For 10 crystals that contain cadmium, the Poisson's ratio, mean nearest-neighbour distance and shear modulus were calculated with HSE06 using VASP 6.6.1. The values are given below.

<table>
<tr><th>crystal</th><th>structure</th><th>Poisson's ratio</th><th>mean nearest-neighbour distance (Å)</th><th>shear modulus (GPa)</th></tr>
<tr><td>Cd2SiGeP4</td><td>I-4</td><td>0.275</td><td>2.34</td><td>42</td></tr>
<tr><td>CdGeP2</td><td>I-42d</td><td>0.272</td><td>2.39</td><td>40</td></tr>
<tr><td>CdSiAs2</td><td>I-42d</td><td>0.280</td><td>2.43</td><td>36</td></tr>
<tr><td>Cd2Si2SbAs3</td><td>C2</td><td>0.280</td><td>2.46</td><td>33</td></tr>
<tr><td>CdSiSbAs</td><td>I2_12_12_1</td><td>0.279</td><td>2.51</td><td>30</td></tr>
<tr><td>Cd2Si2Sb3As</td><td>C2</td><td>0.279</td><td>2.53</td><td>29</td></tr>
<tr><td>AlCd2AgSe4</td><td>I-42m</td><td>0.350</td><td>2.50</td><td>18</td></tr>
<tr><td>Cd2SeS</td><td>I-42d</td><td>0.357</td><td>2.58</td><td>17</td></tr>
<tr><td>Cd2SeS</td><td>P3m1</td><td>0.359</td><td>2.58</td><td>17</td></tr>
<tr><td>MgCdTe2</td><td>P-4m2</td><td>0.337</td><td>2.81</td><td>14</td></tr>
</table>

Where a crystal has a higher shear modulus than another, its mean nearest-neighbour distance is in most cases smaller. A counterexample is given by CdSiSbAs and AlCd2AgSe4. Although CdSiSbAs has the higher shear modulus (30 GPa against 18 GPa), a larger mean nearest-neighbour distance is obtained for it (2.51 Å against 2.50 Å). The smallest mean nearest-neighbour distance is obtained for Cd2SiGeP4 (2.34 Å) and the largest mean nearest-neighbour distance for MgCdTe2 (2.81 Å).